Computed band gaps for a set of crystals that contain cadmium

The table lists the band gaps of 13 crystals that contain cadmium, calculated with PBE0@PBE in GPAW 26.7.0. The geometries were taken from a prior relaxation with PBE. Unlike the other columns, the mean atomic mass requires no calculation beyond the formula.

| crystal | mean atomic mass (u) | band gap (eV) |
|---|---|---|
| ZnCd2Te2S (Cm) | 96.24 | 2.079 |
| Cd2HgS3 (P6_3mc) | 86.93 | 1.935 |
| Cd3SeS2 (P3m1) | 80.05 | 2.222 |
| Zn2CdSe3 (Imm2) | 80.01 | 2.404 |
| MgCdTeS (R3m) | 74.09 | 2.128 |
| CdS (P6_3mc) | 72.23 | 2.626 |
| HfCd4SnO8 (P2/m) | 62.49 | 2.904 |
| CdZnS2 (P-4m2) | 60.48 | 3.060 |
| In2CdO4 (spinel) | 58.01 | 2.973 |
| CdF2 (Pbcn) | 50.14 | 5.726 |
| Al2Cd3SnO8 (Cm) | 45.56 | 2.918 |
| Cd2SeSO8 (Pm) | 38.65 | 4.815 |
| CaCdF4 (P4/mmm) | 38.08 | 6.902 |

The table shows a broad inverse relation between mean atomic mass and band gap: a higher mean atomic mass usually accompanies a smaller band gap. A deviation: CdZnS2 has mean atomic mass 60.48 u and band gap 3.060 eV, while Al2Cd3SnO8 has mean atomic mass 45.56 u and band gap 2.918 eV. Although the mean atomic mass of CdZnS2 is higher, its band gap is larger.